# Calculated mean nearest-neighbour distance and density of crystals of space group C2

Calculations with PET-MAD-S 1.6+D3(BJ), performed in UPET 0.3.1, provide the mean nearest-neighbour distance and density of the 11 crystals of space group C2 gathered in the following table. The column for mean atomic mass is derived from the chemical formula rather than from the calculations.

| crystal | mean nearest-neighbour distance (Å) | mean atomic mass (u) | density (g/cm³) |
|---|---|---|---|
| LuSc5Ta2O14 | 2.0175 | 44.80 | 6.4 |
| ZrHfSn2Se8 | 2.5338 | 94.91 | 5.0 |
| Hf3Si3N8 | 1.7918 | 52.27 | 7.5 |
| Al7InAs2P6 | 2.3846 | 39.96 | 3.1 |
| Al5In3As2P6 | 2.4127 | 50.94 | 3.7 |
| Ta3NbAs3P | 2.5593 | 111.44 | 11.1 |
| Ti3Br5ClF6 | 2.1103 | 46.17 | 3.2 |
| NaLiIn4Ag2S8 | 2.4790 | 60.09 | 4.1 |
| Zn2Cd4Te3S3 | 2.5143 | 88.28 | 5.4 |
| TaNbP2 | 2.5166 | 83.95 | 9.0 |
| AlGaIn4Sb2As4 | 2.5868 | 91.60 | 5.4 |

At one end of the range stands AlGaIn4Sb2As4, with a mean nearest-neighbour distance of 2.5868 Å, and at the other Hf3Si3N8, with 1.7918 Å. A larger mean nearest-neighbour distance generally goes along with a higher mean atomic mass in this set. An example of an exception is provided by Al7InAs2P6 and Hf3Si3N8. The mean nearest-neighbour distance is larger for Al7InAs2P6 (2.3846 Å) than for Hf3Si3N8 (1.7918 Å), but the mean atomic mass is lower for Al7InAs2P6, at 39.96 u against 52.27 u.